# Computed formation energy and band gap of crystals that contain cadmium

Using VASP 6.6.1 at the PBEsol level, we obtain the formation energy and band gap of 11 crystals that contain cadmium, listed in the table.

<table>
<tr><th>crystal</th><th>formation energy (eV/atom)</th><th>band gap (eV)</th></tr>
<tr><td>Cd4TeSeS2 (P3m1)</td><td>-0.51</td><td>0.00</td></tr>
<tr><td>MgZn4Cd3O8 (Cm)</td><td>-1.45</td><td>0.43</td></tr>
<tr><td>CdCuB4H16 (Cmm2)</td><td>0.07</td><td>0.00</td></tr>
<tr><td>Zn4CdO5 (I-4m2)</td><td>-1.38</td><td>0.24</td></tr>
<tr><td>CdAuSn8 (C222)</td><td>-0.05</td><td>0.00</td></tr>
<tr><td>ZnCd2Hg2Te5 (R3m)</td><td>-0.27</td><td>0.00</td></tr>
<tr><td>Ce2CdSnO6 (R3)</td><td>-2.41</td><td>0.67</td></tr>
<tr><td>CdCo6Hg2Si3 (Cmmm)</td><td>-0.24</td><td>0.00</td></tr>
<tr><td>Cd2B2O5 (P-1)</td><td>-1.90</td><td>2.54</td></tr>
<tr><td>CdSiN2 (P3m1)</td><td>-0.22</td><td>0.00</td></tr>
<tr><td>LiCdN (P2_1/c)</td><td>0.01</td><td>0.00</td></tr>
</table>

The band gap and the formation energy tend to run in opposite directions: where the band gap is larger, the formation energy is usually lower. Cd2B2O5 departs from this tendency. Its band gap is larger than that of Ce2CdSnO6 (2.54 eV against 0.67 eV), but its formation energy is higher (-1.90 eV/atom against -2.41 eV/atom).

CdCuB4H16 has the highest formation energy in the table (0.07 eV/atom), and Ce2CdSnO6 has the lowest formation energy (-2.41 eV/atom). Averaging over the 4 crystals that contain oxygen, we obtain a formation energy of -1.78 eV/atom. The remaining crystals average -0.17 eV/atom. Calculated with PBEsol, band gaps usually fall short of the measured values.